Films that contain antimony, surface energy and mean nearest-neighbour distance

Calculated with MACE-MPA-0 in MACE 0.3.16, the surface energy and mean nearest-neighbour distance of 11 films that contain antimony are listed here.

| crystal | crystal structure | film | surface energy (J/m²) | mean nearest-neighbour distance (Å) |
|---|---|---|---|---|
| Zr6ZnSb2(10-10) | P-62m | 13.2 Å | 1.302 | 2.85 |
| BaSrCa2Sb2O(100) | I4mm | 9.6 Å | 0.724 | 2.77 |
| AlIn2Sb3(100) | I-4m2 | 4.5 Å | 0.368 | 2.75 |
| GaInSb2(11-20) | R3m | 6.8 Å | 0.392 | 2.71 |
| In3SbP2(100) | I-4m2 | 8.6 Å | 0.452 | 2.59 |
| Ni3Sn2Sb2(001) | C2/m | 10.2 Å | 0.609 | 2.58 |
| TiFeSb(110) | half-Heusler | 10.4 Å | 1.377 | 2.46 |
| Ga2InB2Sb5(11-20) | R3m | 8.2 Å | 0.258 | 2.44 |
| AlGaSbP(11-20) | R3m | 8.2 Å | 0.457 | 2.43 |
| GaInSbN(11-20) | R3m | 5.8 Å | 0.408 | 2.15 |
| Li3SbO4(100) | I4/mmm | 6.2 Å | 0.545 | 2.00 |

Of all entries, TiFeSb(110) has the highest surface energy (1.377 J/m²) and Ga2InB2Sb5(11-20) the lowest (0.258 J/m²). Surface energy and mean nearest-neighbour distance show no clear relation in this table. Averaged over the 5 crystals that contain indium, the surface energy is 0.376 J/m², against 0.836 J/m² for the rest.